## The ionisation energy, electron affinity, surface energy and minimum direct gap of films that contain calcium as calculated

Below are 15 films that contain calcium with their ionisation energy, electron affinity, surface energy and minimum direct gap. All values are calculated, with PBEsol in VASP.

| crystal | crystal structure | film | ionisation energy (eV) | electron affinity (eV) | surface energy (J/m²) | minimum direct gap (eV) |
|---|---|---|---|---|---|---|
| SrCaSi(010) | Pnma | 9.8 Å | 2.89 | 2.6 | 0.790 | 0.4 |
| Ca2HN(10-10) | P-3m1 | 9.0 Å | 2.50 | 1.2 | 0.853 | 1.3 |
| Ca4Bi2O(100) | I4/mmm | 4.7 Å | 3.30 | 2.6 | 0.729 | 0.7 |
| CaHgI2F2(11-20) | R-3m | 3.9 Å | 6.52 | 3.8 | 0.091 | 2.8 |
| Ca2PbO4(010) | Pbam | 14.6 Å | 5.13 | 3.5 | 1.111 | 1.8 |
| CaMoO4(101) | I4_1/a | 4.7 Å | 7.30 | 2.9 | 0.463 | 4.4 |
| CaSb2O6(11-20) | P-31m | 10.5 Å | 7.20 | 5.4 | 1.398 | 1.8 |
| CaMgO4(001) | P2_1/c | 5.2 Å | 4.67 | 1.5 | 0.697 | 3.2 |
| CaZn2P2(11-20) | P-3m1 | 4.0 Å | 4.61 | 3.0 | 0.822 | 1.7 |
| CaYAsS(110) | P4/mmm | 11.4 Å | 3.99 | 3.7 | 0.654 | 0.2 |
| Ca2Si2As3Br3(010) | Cm | 4.1 Å | 5.03 | 3.5 | 0.267 | 1.6 |
| KCaCO3F(11-20) | P-6m2 | 10.2 Å | 5.79 | 1.7 | 0.451 | 4.1 |
| Ca2PtO4(100) | Pbam | 8.6 Å | 4.14 | 3.8 | 1.888 | 0.5 |
| CaCd2Sb2(10-11) | P-3m1 | 7.1 Å | 4.57 | 3.8 | 0.556 | 0.8 |
| CaZn2Sb2(11-20) | P-3m1 | 4.4 Å | 4.61 | 3.4 | 0.499 | 1.5 |

The minimum direct gap of CaMoO4(101), 4.4 eV, is the largest in the table, and that of CaYAsS(110), 0.2 eV, is the smallest. As a rule, the minimum direct gap and the ionisation energy rise together in this table, though not in every case. One deviation concerns Ca2HN(10-10) and CaYAsS(110): with 1.3 eV against 0.2 eV, Ca2HN(10-10) has the larger minimum direct gap, yet its ionisation energy, 2.50 eV, is lower than the 3.99 eV of CaYAsS(110).